Tabulated Poisson's ratio, elastic constant C44 and longitudinal speed of sound for crystals that contain nitrogen

The table that follows gives calculated values of Poisson's ratio, elastic constant C44 and longitudinal speed of sound for 13 crystals that contain nitrogen. All calculations were run in VASP with PBE.

| crystal | structure | Poisson's ratio | C44 (GPa) | longitudinal speed of sound (km/s) |
|---|---|---|---|---|
| LiRuN | P6_3mc | 0.3565 | 19.5 | 5.199 |
| Zn2PbN2 | P-3m1 | 0.3031 | 44.5 | 4.542 |
| ScAl2InN4 | P3m1 | 0.3026 | 60.6 | 7.578 |
| HfSiCN | P4/mmm | 0.2601 | 75.9 | 6.338 |
| Y2ScAlN4 | R3m | 0.2627 | 110.3 | 7.814 |
| ScInN2 | P4/nmm | 0.2381 | 130.2 | 7.182 |
| Hf3TiN4 | Pm-3m | 0.2449 | 132.3 | 6.449 |
| HfNbN2 | P-6m2 | 0.2598 | 132.8 | 6.735 |
| Sc4AlN5 | R-3m | 0.2138 | 137.6 | 9.748 |
| AlIn3N4 | Pm-3m | 0.2444 | 139.6 | 6.599 |
| Ta4C3N | Pm-3m | 0.2402 | 153.7 | 6.458 |
| Sc3AlN4 | Pm-3m | 0.1917 | 177.2 | 9.998 |
| Si3N4 | Fd-3m | 0.1695 | 326.6 | 12.583 |

- No crystal in the table exceeds Si3N4 in elastic constant C44 (326.6 GPa), and none falls below LiRuN (19.5 GPa).
- Where the elastic constant C44 is higher, the Poisson's ratio is usually lower.
- Counter to this trend, the elastic constant C44 of HfNbN2 (132.8 GPa) is higher than that of ScInN2 (130.2 GPa), and yet the Poisson's ratio of HfNbN2 (0.2598) is higher than that of ScInN2 (0.2381).
- A further exception is provided by Ta4C3N and Sc4AlN5. Although Ta4C3N has the higher elastic constant C44 (153.7 GPa against 137.6 GPa), its Poisson's ratio is higher than that of Sc4AlN5 (0.2402 against 0.2138).